# Band gaps in crystals of space group R-3m, computed values

We ran LDA calculations in CP2K for 13 crystals of space group R-3m. The table shows the resulting band gaps. The mean atomic mass is taken from the formula. It is not a result of the calculations.

| crystal | mean atomic mass (u) | band gap (eV) |
|---|---|---|
| Pb5Te4Se | 162.54 | 0.440 |
| AgSn | 113.29 | 0.000 |
| Ga3Sn5 | 100.34 | 0.000 |
| Sn2SeS | 87.11 | 0.000 |
| NiHgO2 | 72.82 | 0.000 |
| CoNiGe4 | 68.02 | 0.000 |
| RbYS2 | 59.62 | 1.966 |
| Zr2CN | 52.12 | 0.000 |
| CuSbF4 | 43.55 | 0.595 |
| MnS | 43.50 | 0.323 |
| Ga3AlN4 | 36.52 | 1.129 |
| ZnSiN2 | 30.37 | 2.268 |
| Mg2NCl | 24.52 | 2.178 |

The mean band gap is 1.394 eV for the 4 crystals that contain nitrogen. It is 0.369 eV for the remaining crystals. As a rule, a larger band gap comes with a lower mean atomic mass. There may be exceptions. Compare Pb5Te4Se (band gap 0.440 eV, mean atomic mass 162.54 u) with CoNiGe4 (band gap 0.000 eV, mean atomic mass 68.02 u). Pb5Te4Se has the larger band gap, yet the higher mean atomic mass.